Silver-doped crystals and their substitution energy and change in volume per atom

We calculated the substitution energy and change in volume per atom of 13 silver-doped crystals with PBEsol, using VASP 6.6.1, and the results are listed below.

```
crystal     crystal structure                                                              defect  substitution energy (eV)  change in volume (%)
HfSiO4                   Cmmm                                          Ag-doped, cell of 24 atoms                      8.29                   4.6
Li2PtH4                I4/mmm                                          Ag-doped, cell of 28 atoms                      2.81                  −0.1
HfTiC                    Cmmm                                          Ag-doped, cell of 24 atoms                      2.74                   0.3
NaI                 rock salt                                          Ag-doped, cell of 32 atoms                      2.38                  −1.3
SrMg2Sb2                P-3m1                                          Ag-doped, cell of 30 atoms                      1.29                  −0.8
MgPb2Te2Se               P3m1                                          Ag-doped, cell of 24 atoms                      1.19                  −2.9
Ti3In                P6_3/mmc                                          Ag-doped, cell of 24 atoms                      1.17                  −0.9
ZnHgS2                   P3m1                                          Ag-doped, cell of 32 atoms                      0.53                  −1.1
Ti2CoAuGe2             Pmn2_1                                          Ag-doped, cell of 24 atoms                      0.52                  −0.1
CuPd                CsCl type                                          Ag-doped, cell of 32 atoms                      0.50                   1.3
Hg2TeS                   P3m1                                          Ag-doped, cell of 36 atoms                      0.29                  −1.1
Al2Cu                   P-3m1  Ag-doped, +2% biaxial strain in the (0001) plane, cell of 27 atoms                      0.17                   0.8
SnPb                     R-3m                                          Ag-doped, cell of 32 atoms                     −0.01                  −1.2
```

The highest substitution energy in the table belongs to Ag-doped HfSiO4 (8.29 eV). The lowest substitution energy belongs to Ag-doped SnPb (−0.01 eV). In this table there is no clear relation between substitution energy and change in volume per atom. These are neutral defects. Atoms removed or added are exchanged with the pure elements, and the energies refer to that.